# Ionisation energy, electron affinity and band gap across a set of films that contain germanium

For 10 films that contain germanium, the ionisation energy, electron affinity and band gap were calculated with PW91 using VASP, and the results are collected in the following table. The crystal structures were not relaxed with the method used for the properties but, in a preceding step, with PBEsol.

| crystal | crystal structure | film | ionisation energy (eV) | electron affinity (eV) | band gap (eV) |
|---|---|---|---|---|---|
| GeSnO4(010) | P2_1/c | 7.0 Å | 8.15 | 6.28 | 1.9 |
| Si3GeC2(110) | C222_1 | 13.6 Å | 4.78 | 4.19 | 0.6 |
| Cs2GeCl6(111) | Fm-3m | 5.9 Å | 6.61 | 4.09 | 2.5 |
| Ge2SnTe2Se(010) | Cm | 8.3 Å | 4.69 | 4.07 | 0.6 |
| SiGeN2O(001) | P2_1 | 9.6 Å | 6.53 | 3.86 | 2.7 |
| SiGe4Sn(11-20) | P3m1 | 8.2 Å, H-capped | 4.56 | 3.58 | 1.0 |
| SiGe3(11-20) | P3m1 | 9.9 Å, H-capped | 4.59 | 3.44 | 1.1 |
| SiGe(110) | zinc blende | 7.9 Å, H-capped | 4.65 | 3.39 | 1.3 |
| Si3Ge(11-20) | R3m | 3.9 Å, H-capped | 5.11 | 2.97 | 2.1 |
| Sr2Ca2SiGe(100) | Pmn2_1 | 9.8 Å | 2.88 | 2.63 | 0.3 |

Among all entries, the largest band gap is found for SiGeN2O(001) and the smallest band gap for Sr2Ca2SiGe(100), with values of 2.7 eV and 0.3 eV respectively. The ionisation energy and the band gap broadly rise together. Where the ionisation energy is higher, the band gap is usually larger too. A counterexample is provided by Si3GeC2(110), whose ionisation energy of 4.78 eV is higher than the 4.59 eV of SiGe3(11-20), while its band gap of 0.6 eV is smaller than that of SiGe3(11-20), which is 1.1 eV.